The table below lists the volume per atom and density of states near the Fermi level of 6 crystals that contain molybdenum, which I calculated with PBE in CP2K. Unlike the other columns, the mean atomic mass follows directly from the formula.

```
crystal     structure  volume per atom (Å³)  DOS within 0.2 eV of the Fermi level (states/eV per atom)  mean atomic mass (u)
ZrMoS5           I4mm                35.771                                                      0.530                    50
Ta2MoSi5Ge         Cm                14.642                                                      0.239                    75
MoGe            P2_13                15.751                                                      0.756                    84
AlWMo            Imm2                15.659                                                      0.628                   102
NbWMo            P3m1                16.512                                                      0.489                   124
NbW2Mo           P4mm                16.479                                                      0.455                   139
```

The volume per atom ranges from 14.642 Å³ for Ta2MoSi5Ge to 35.771 Å³ for ZrMoS5. Set side by side, the volumes per atom and densities of states near the Fermi level of these crystals show no clear pattern.